Results for crystals that contain selenium: volume per atom and density

In the table below are the volume per atom and density of 15 crystals that contain selenium. These values were not taken from elsewhere but calculated by us with rev-vdW-DF2 in Quantum ESPRESSO 7.5. The mean atomic mass in the table is not a result of the calculations but follows directly from the formula.

```
crystal             volume per atom (Å³)  density (g/cm³)  mean atomic mass (u)
SiSe2 (Ibam)                       27.71             3.72                    62
SnSe (zinc blende)                 38.00             4.32                    99
SiSe2 (CdI2 type)                  21.79             4.72                    62
Zr2Se3S (P-3m1)                    24.58             5.08                    75
ZrSn3Se8 (P-3m1)                   26.03             5.74                    90
ZrSe2 (fluorite)                   23.58             5.85                    83
ZrTeSe (P-6m2)                     27.82             5.92                    99
MoSeS (R3m)                        19.13             5.99                    69
TiNbTe2Se2 (P3m1)                  24.90             6.16                    92
CrSe2 (P6_3/mmc)                   18.87             6.16                    70
Hf2TaSe6 (P-3m1)                   23.81             7.84                   112
RuSe2 (Pa-3)                       17.67             8.11                    86
TaWSe4 (P-6m2)                     21.28             8.85                   113
TaWSe4 (P2/m)                      21.18             8.89                   113
Pt2Se3S (P3m1)                     19.91             9.16                   110
```

The largest volume per atom in the table belongs to SnSe (38.00 Å³), and the smallest to RuSe2 (17.67 Å³). Looking across the table, the volume per atom and the density mostly move in opposite directions, so that a larger volume per atom usually comes with a lower density. This tendency does not hold everywhere. ZrTeSe has a larger volume per atom than SiSe2 (CdI2 type) (27.82 Å³ against 21.79 Å³), yet its density of 5.92 g/cm³ is higher than the 4.72 g/cm³ of SiSe2 (CdI2 type). The comparison between ZrTeSe and SiSe2 (CdI2 type) is decided by atomic mass. The atoms of ZrTeSe occupy more volume, but with a mean mass of 99 u against 62 u they are heavy enough that ZrTeSe ends up the denser crystal, since density is the mean atomic mass divided by the volume per atom. Although the volume per atom of SiSe2 (Ibam) (27.71 Å³) is very close to that of ZrTeSe (27.82 Å³), the two differ clearly in density, with 3.72 g/cm³ against 5.92 g/cm³.